**Point defects in crystals that contain sulfur: gap between filled and empty levels and maximum atomic spin moment**

Calculated values of gap between filled and empty levels and maximum atomic spin moment for 9 point defects in crystals that contain sulfur follow. All runs used PBE in SIESTA. Structure relaxation was done separately, with PBEsol.

<table>
<tr><th>crystal</th><th>crystal structure</th><th>defect</th><th>gap between filled and empty levels (eV)</th><th>max. spin moment of an atom (μB)</th></tr>
<tr><td>Mn2SiS4</td><td>Pnma</td><td>Au-doped, cell of 28 atoms</td><td>0.00</td><td>4.388</td></tr>
<tr><td>MgZn4Se4S</td><td>R3m</td><td>Bi-doped, cell of 30 atoms</td><td>0.24</td><td>0.520</td></tr>
<tr><td>CaSO4</td><td>P6_222</td><td>S vacancy, cell of 35 atoms</td><td>0.63</td><td>0.945</td></tr>
<tr><td>MnHg2S3</td><td>I-4m2</td><td>Se-doped, cell of 24 atoms</td><td>0.34</td><td>4.122</td></tr>
<tr><td>Al2CdS4</td><td>I-4</td><td>Al vacancy (site 1 of 2), cell of 34 atoms</td><td>0.00</td><td>0.207</td></tr>
<tr><td>TiP2S6</td><td>Fdd2</td><td>P-on-S antisite (site 2 of 3), cell of 36 atoms</td><td>0.55</td><td>0.577</td></tr>
<tr><td>VTl3S4</td><td>I-43m</td><td>I-doped, cell of 32 atoms</td><td>0.00</td><td>0.894</td></tr>
<tr><td>MnCr2S4</td><td>spinel</td><td>S interstitial, cell of 29 atoms</td><td>0.19</td><td>4.221</td></tr>
<tr><td>Sb2S2IBr</td><td>–</td><td>16.7% Se, sheet</td><td>0.11</td><td>0.360</td></tr>
</table>

Across these entries, gap between filled and empty levels and maximum atomic spin moment vary without a clear connection.